Computed density, elastic constant C13, formation energy and mean nearest-neighbour distance for a set of crystals of three elements

This table gives calculated density, elastic constant C13, formation energy and mean nearest-neighbour distance for 11 crystals of three elements. The method is BLYP, and the program is SIESTA.

```
crystal,density (g/cm³),C13 (GPa),formation energy (eV/atom),mean nearest-neighbour distance (Å)
Li4CdP2 (R-3m),2.363,8,-0.67,2.552
Al4AsP3 (R3m),2.533,31,-0.86,2.433
Cs2HI (P4/mbm),3.590,4,-1.10,3.343
CaZrP2 (R-3m),3.602,45,-1.39,2.767
MgTiN2 (P3m1),3.617,62,-1.52,2.057
Sc2PBr3 (P4/mmm),3.734,12,-1.52,2.702
Cs2IF (P4/mbm),3.971,6,-2.35,3.177
Sc2PI3 (P4/mmm),4.342,11,-1.07,2.884
MgZrN2 (P3m1),4.454,56,-1.63,2.125
CaZrSb2 (R-3m),5.192,36,-0.87,3.060
ZrRuC (P-62m),8.451,156,-0.34,2.423
```

There is a tendency for the elastic constant C13 to be lower in crystals whose mean nearest-neighbour distance is larger. Compare CaZrSb2 with Li4CdP2: a larger mean nearest-neighbour distance for CaZrSb2 (3.060 Å against 2.552 Å) comes with a higher elastic constant C13 (36 GPa against 8 GPa). CaZrP2 and Al4AsP3 also break the trend. The mean nearest-neighbour distance of CaZrP2 is larger (2.767 Å vs. 2.433 Å), but its elastic constant C13 is higher (45 GPa vs. 31 GPa). For the elastic constant C13, the mean is 73 GPa over the 4 crystals that contain zirconium and 19 GPa over all others. ZrRuC has the highest elastic constant C13 in the table, 156 GPa, and Cs2HI has the lowest, at 4 GPa.